## Computed maximum zone-centre phonon frequency without LO shift, volume per atom, minimum optical phonon frequency and band gap for a set of crystals that contain scandium

The table below lists the maximum zone-centre phonon frequency without LO shift, volume per atom, minimum optical phonon frequency and band gap of 8 crystals that contain scandium, all calculated with PBE in VASP 6.6.1.

```
crystal            max. phonon at Γ, no LO shift (cm⁻¹)  volume per atom (Å³)  min. optical phonon at Γ (cm⁻¹)  band gap (eV)
ScTaSn2O6 (Pmm2)                                  776.1                  14.4                             -131            1.7
ScCuP2 (P4/nmm)                                   317.4                  15.1                             -128            0.0
ScTaSi2O8 (I-4m2)                                1005.4                  10.6                              143            3.6
Sc3GaN4 (P-6m2)                                   629.9                  13.1                              122            1.2
LaScAl2O6 (Imm2)                                  723.3                  10.5                             -114            3.7
ScF3 (Fm-3m)                                      426.7                   9.6                             -210            3.3
ScTaMo2 (P2/m)                                    264.5                  17.5                              117            0.0
ScInSi2O7 (C2)                                   1107.2                  12.1                              126            3.5
```

In this set, no crystal exceeds ScTaMo2 in volume per atom (17.5 Å³), and none falls below ScF3 (9.6 Å³). On the whole, the volume per atom is smaller in crystals whose band gap is larger, although not in every case. The tendency breaks down for ScTaSi2O8 and ScF3: ScTaSi2O8 has the larger band gap of the two (3.6 eV against 3.3 eV), yet its volume per atom (10.6 Å³) is larger than that of ScF3 (9.6 Å³).

Band gaps calculated with PBE are usually smaller than measured ones. Where the table lists a negative frequency, the mode is in fact imaginary. Such a mode indicates that the structure is not stable in this form.